We calculated the maximum atomic spin moment, maximum gap near the Fermi level and distance to the site's neighbours of 6 point defects in crystals that contain aluminium using PBEsol as implemented in GPAW. The table below collects the values.

| crystal | crystal structure | defect | max. spin moment of an atom (μB) | max. gap near the Fermi level (eV) | mean distance to neighbours (Å) |
|---|---|---|---|---|---|
| AlBO3 | R-3c | Ni-doped, cell of 40 atoms | 0.795 | 3.8 | 1.961 |
| MgZnAl4S8 | F-43m | Ni-doped, cell of 28 atoms | 0.610 | 0.5 | 2.338 |
| ScAlO3 | R3c | 25% Pb | 0.222 | 2.4 | 2.318 |
| MgAl2H8 | – | Cd-doped, sheet, cell of 44 atoms | 0.200 | 2.6 | 1.787 |
| ZnAlGaS4 | I-4 | Bi-doped, cell of 35 atoms | 0.199 | 1.7 | 2.737 |
| AlGaCl6 | – | Pb-doped, sheet, cell of 32 atoms | 0.192 | 2.5 | 2.678 |

Crystals with a larger distance to the site's neighbours mostly had a smaller maximum gap near the Fermi level. One exception was Ni-doped AlBO3 compared with Cd-doped MgAl2H8. Its distance to the site's neighbours was larger, at 1.961 Å versus 1.787 Å, but its maximum gap near the Fermi level, at 3.8 eV, was larger than the 2.6 eV of Cd-doped MgAl2H8.